Below are the calculated net spin moment per atom and maximum zone-centre phonon frequency without LO shift of 11 crystals of two elements. All values come from PBEsol calculations in VASP.

```
crystal               net moment per atom (μB)  max. phonon at Γ, no LO shift (cm⁻¹)
DyMg (CsCl type)                         2.420                                   214
CoO (P4_2/mmc)                           0.228                                   624
SmH2 (fluorite)                          1.959                                   972
ZnFe (CsCl type)                         0.970                                   274
SrNi5 (P6/mmm)                           0.353                                   288
CeP (rock salt)                          0.182                                   270
Co2Sb (P4/nmm)                           0.511                                   254
MnCo2 (cubic Laves)                      2.213                                   436
VPd3 (Cu3Au type)                        0.300                                   221
VO (rock salt)                           0.000                                   243
Cu2Ru (antifluorite)                     0.582                                   229
```

A plot of the maximum zone-centre phonon frequency without LO shift against the net spin moment per atom would show no clear trend for this set. Among these crystals, the net spin moment per atom is largest for DyMg, at 2.420 μB, and smallest for VO, at 0.000 μB.